The table below lists the maximum atomic spin moment and gap between filled and empty levels of 9 point defects in crystals that contain zirconium, all calculated with PBE0 in VASP. These calculations start from structures that had already been relaxed with PBEsol.

| crystal | crystal structure | defect | max. spin moment of an atom (μB) | gap between filled and empty levels (eV) |
|---|---|---|---|---|
| ZrHf3O8 | Pmm2 | Ta-doped, cell of 24 atoms | 0.742 | 1.99 |
| ZrO2 | Pca2_1 | 25% Nb | 0.758 | 1.92 |
| Zr3HfO8 | I-42m | Ta-doped, cell of 24 atoms | 0.734 | 1.87 |
| ZrHfTi2O8 | Cmm2 | 12.5% P | 0.352 | 1.76 |
| ZrHfO4 | P-4m2 | Ta-doped, cell of 24 atoms | 0.717 | 1.71 |
| BaSrZrTiO6 | F-43m | 16.7% N | 0.554 | 1.31 |
| ZrSiC2 | P6_3mc | Lu-doped, +1% biaxial strain in the (0001) plane, cell of 32 atoms | 0.101 | 0.00 |
| Zr2SiGeO8 | I-4 | Zr vacancy (site 2 of 2), cell of 23 atoms | 0.686 | 0.00 |
| ZrHf2TiO8 | P-42m | Li interstitial, cell of 25 atoms | 0.466 | 0.00 |

The largest maximum atomic spin moment belongs to ZrO2 with 25% Nb, at 0.758 μB. At the other end sits Lu-doped ZrSiC2, whose maximum atomic spin moment of 0.101 μB is the smallest in the table. One trend stands out: when the maximum atomic spin moment is larger, the gap between filled and empty levels is in most cases larger too. Exceptions do occur, such as the Zr vacancy in Zr2SiGeO8 compared with ZrHfTi2O8 with 12.5% P. With 0.686 μB against 0.352 μB, the Zr vacancy in Zr2SiGeO8 has the larger maximum atomic spin moment, but its gap between filled and empty levels (0.00 eV) is smaller than that of ZrHfTi2O8 with 12.5% P (1.76 eV).